# Band gaps of selected crystals that contain tin

The table lists the band gaps of 10 crystals that contain tin, calculated at the sX-LDA level with VASP. The crystal structures entering these calculations had been optimized with r2SCAN. The mean atomic mass requires no calculation and is obtained from the chemical formula.

<table>
<tr><th>crystal</th><th>band gap (eV)</th><th>mean atomic mass (u)</th></tr>
<tr><td>SiSnPb2Sb4 (I-4)</td><td>0.0</td><td>131.0</td></tr>
<tr><td>Ag2AuSn3 (P6_3/mmc)</td><td>0.0</td><td>128.1</td></tr>
<tr><td>SiSnPb2As4 (I-4)</td><td>0.3</td><td>107.6</td></tr>
<tr><td>SiSnPb2P4 (I-4)</td><td>0.2</td><td>85.6</td></tr>
<tr><td>Sn2C (antifluorite)</td><td>0.0</td><td>83.1</td></tr>
<tr><td>Zn2GeSnAs4 (I-4)</td><td>0.7</td><td>77.7</td></tr>
<tr><td>BeCu2SnSe4 (Ama2)</td><td>0.0</td><td>71.3</td></tr>
<tr><td>Ba2SnO4 (I4/mmm)</td><td>4.1</td><td>65.3</td></tr>
<tr><td>SiSn6O8 (F-43m)</td><td>1.8</td><td>57.9</td></tr>
<tr><td>HfSi2SnO8 (Cmmm)</td><td>4.5</td><td>40.1</td></tr>
</table>

In the series SiSnPb2P4 0.2 eV, SiSnPb2As4 0.3 eV, SiSnPb2Sb4 0.0 eV, where a single element is replaced by the next member of its group, the band gap does not change monotonically. The data indicate an inverse tendency: where the band gap is larger, the mean atomic mass is mostly lower. One departure from the trend concerns SiSnPb2As4 and BeCu2SnSe4: the band gap of SiSnPb2As4 is larger (0.3 eV versus 0.0 eV), yet its mean atomic mass (107.6 u) is higher than that of BeCu2SnSe4 (71.3 u). Separating the 3 crystals that contain oxygen from the rest gives mean band gap values of 3.5 eV and 0.2 eV, respectively.